**Density of states near the Fermi level, degree of spin polarisation near the Fermi level and net spin moment per atom of crystals that contain tin**

For 7 crystals that contain tin I calculated the density of states near the Fermi level, degree of spin polarisation near the Fermi level and net spin moment per atom with RPBE, running the calculations in GPAW. The table lists the results. I took the crystal structures as relaxed with PBE and did not relax them again.

| crystal | DOS within 0.2 eV of the Fermi level (states/eV per atom) | degree of spin polarisation (%) | net moment per atom (μB) |
|---|---|---|---|
| MnNi2Sn (Heusler) | 0.64 | 26.0 | 1.03 |
| LaFe3Sn2 (P6/mmm) | 0.92 | 17.2 | 1.02 |
| VCo2Sn (Heusler) | 0.89 | 95.0 | 0.75 |
| Mn3SnC (Pm-3m) | 0.80 | 34.3 | 0.66 |
| Co4SnP (P-6m2) | 1.04 | 19.0 | 0.29 |
| Sr2RuSnO6 (C2/m) | 0.51 | 99.9 | 0.20 |
| YRu3SiSn (P-6m2) | 0.92 | 15.7 | 0.11 |

Crystals with a higher degree of spin polarisation near the Fermi level mostly have a lower density of states near the Fermi level. This does not hold for VCo2Sn and MnNi2Sn: VCo2Sn has the higher degree of spin polarisation near the Fermi level of the two, 95.0 % against 26.0 %, and still the higher density of states near the Fermi level, 0.89 states/eV per atom against 0.64 states/eV per atom. I find the highest density of states near the Fermi level for Co4SnP (1.04 states/eV per atom) and the lowest density of states near the Fermi level for Sr2RuSnO6 (0.51 states/eV per atom).